For this numerical experiment the maximum atomic spin moment and degree of spin polarisation near the Fermi level of 17 crystals of space group P4/mmm that contain oxygen were calculated with PBE, using GPAW, and the results are collected in the following table. The column giving the mean atomic mass is determined by the formula of each crystal rather than by the calculations. These results say nothing about whether all of the crystals can be made, and some of them have so far existed only on paper.

| crystal | mean atomic mass (u) | max. spin moment of an atom (μB) | degree of spin polarisation (%) |
|---|---|---|---|
| NbFeSn2O6 | 48 | 3.211 | 45.45 |
| Mn6Cu2CO | 48 | 3.145 | 11.54 |
| Sr2FePtO6 | 52 | 3.093 | 29.76 |
| La2TiFeO6 | 48 | 2.750 | 38.17 |
| MgFeO2 | 28 | 2.680 | 59.32 |
| CaFeCO2 | 28 | 2.086 | 5.22 |
| Ce2AlFeO6 | 46 | 1.818 | 68.98 |
| BaSrRu2O6 | 52 | 1.293 | 2.59 |
| BaCaRu2O6 | 48 | 1.153 | 1.05 |
| Ba2VMoO6 | 52 | 1.099 | 23.97 |
| BaRu2SnO6 | 55 | 1.041 | 10.02 |
| Ba2VSnO6 | 54 | 0.963 | 99.73 |
| BaCoCO2 | 48 | 0.910 | 46.64 |
| SrCoCO2 | 38 | 0.831 | 47.94 |
| Ba2CrNiO6 | 48 | 0.768 | 15.95 |
| CaCoCO2 | 29 | 0.326 | 22.34 |
| AlNiBi2O6 | 60 | 0.193 | 3.54 |

In the present set, the maximum atomic spin moment varies without any clear dependence on the mean atomic mass. When one element is exchanged for the next one down its group, as in CaCoCO2 0.326 μB, SrCoCO2 0.831 μB, BaCoCO2 0.910 μB, the maximum atomic spin moment increases at each step. The mean maximum atomic spin moment amounts to 2.606 μB among the 6 crystals that contain iron and to 1.066 μB among the remaining ones.